## Densities of states near the Fermi level of crystals that contain sodium from calculation

We calculated the densities of states near the Fermi level of 15 crystals that contain sodium using PBE as implemented in FLEUR, and the results are collected in the following table. The geometries were taken from earlier relaxations performed with PBEsol. The mean atomic mass requires no calculation, as it is fixed by the chemical formula.

```
crystal              mean atomic mass (u)  DOS within 0.2 eV of the Fermi level (states/eV per atom)
Na2NdBiSb (P4/nmm)                    104                                                       3.75
NaNiO2 (P6_3/mmc)                      28                                                       0.93
NaCa (P4/mmm)                          32                                                       0.75
Na2Mn2SbAs (P4mm)                      59                                                       0.62
NaSn3 (Cu3Au type)                     95                                                       0.43
NaBi (P4/mmm)                         116                                                       0.35
NaCd2 (cubic Laves)                    83                                                       0.33
Na6CS (Pmmm)                           23                                                       0.30
NaAs (P4/mmm)                          49                                                       0.29
Na3Ag2 (P4/mmm)                        57                                                       0.29
NaMoO3 (R-3c)                          33                                                       0.22
NaInO (P4/mmm)                         51                                                       0.21
Na2YBiSb (P4/nmm)                      93                                                       0.17
NaAlSi (P4/nmm)                        26                                                       0.14
NaZnSb (P4/nmm)                        70                                                       0.10
```

The density of states near the Fermi level does not follow the mean atomic mass in any evident way across this set. For the 3 crystals that contain bismuth, the mean density of states near the Fermi level amounts to 1.42 states/eV per atom, whereas the other crystals have a mean of 0.38 states/eV per atom. Of all entries, Na2NdBiSb shows the highest density of states near the Fermi level, 3.75 states/eV per atom, and NaZnSb the lowest, 0.10 states/eV per atom.